The volume per atom and density of 7 crystals that contain zirconium were calculated with vdW-DF3-opt2 in Quantum ESPRESSO, and the results are collected in the following table. The mean atomic mass is fixed by the formula, so it is not among the calculated results.

```
crystal,structure,volume per atom (Å³),density (g/cm³),mean atomic mass (u)
ZrHfO4,P-4m2,11.18,8.261,55.6
ZrMoSi,Fmmm,16.30,7.311,71.8
ZrN,rock salt,11.97,7.296,52.6
Zr3C2,P-3m1,15.46,6.396,59.5
ZrTi3Ge2,I4mm,16.91,6.220,63.3
ZrTiSe4,P2/m,23.15,5.438,75.8
ZrS2,CdI2 type,22.26,3.863,51.8
```

- As a rule, though not without exceptions, a higher density goes together with a smaller volume per atom in this table.
- One exception is ZrMoSi compared with ZrN. Its density of 7.311 g/cm³ exceeds the 7.296 g/cm³ of ZrN, while its volume per atom of 16.30 Å³ is larger than the 11.97 Å³ of ZrN.
- The volume per atom ranges from 11.18 Å³ for ZrHfO4 up to 23.15 Å³ for ZrTiSe4.